## Calculated mean nearest-neighbour distance and formation energy of crystals of two elements

For 16 crystals of two elements, the table gives the mean nearest-neighbour distance and formation energy, as calculated with MACE-MPA-0 in MACE. Unlike the other columns, the mean atomic mass is not a result of the calculations but of the formula.

```
crystal,structure,mean atomic mass (u),mean nearest-neighbour distance (Å),formation energy (eV/atom)
GaBi5,P-62m,185.77,3.3778,0.108
AgBi2,Cmcm,175.28,3.0859,0.067
InSb,I-4m2,118.29,3.0664,-0.005
CaAu5,F-43m,170.82,2.9389,-0.413
AuSn,P2_1/m,157.84,2.8533,-0.171
Al3Ag,C2/m,47.20,2.8249,-0.003
TiAl,P4/mmm,37.42,2.8126,-0.415
Pt3Mo,I4/mmm,170.30,2.7889,-0.269
W3Mo,Cmcm,161.87,2.7435,0.000
TiAu,P4/nmm,122.42,2.7261,-0.434
Ti2Mo3,C2/m,76.72,2.6952,-0.087
CoPd,R-3m,82.68,2.6442,0.101
TiMn2,P6_3/mmc,52.58,2.4760,-0.341
VP,NiAs type,40.96,2.3793,-0.822
Co2Si,P-62m,48.65,2.2780,-0.350
SiO2,P4_2/mnm,20.03,1.7791,-2.776
```

In most cases, the crystal with the larger mean nearest-neighbour distance also has the higher mean atomic mass. Counterexample: TiAl and CoPd. Mean nearest-neighbour distance: 2.8126 Å and 2.6442 Å. Mean atomic mass: 37.42 u and 82.68 u. So TiAl has the larger mean nearest-neighbour distance and yet the lower mean atomic mass. Of all entries, GaBi5 has the largest mean nearest-neighbour distance and SiO2 the smallest: 3.3778 Å and 1.7791 Å.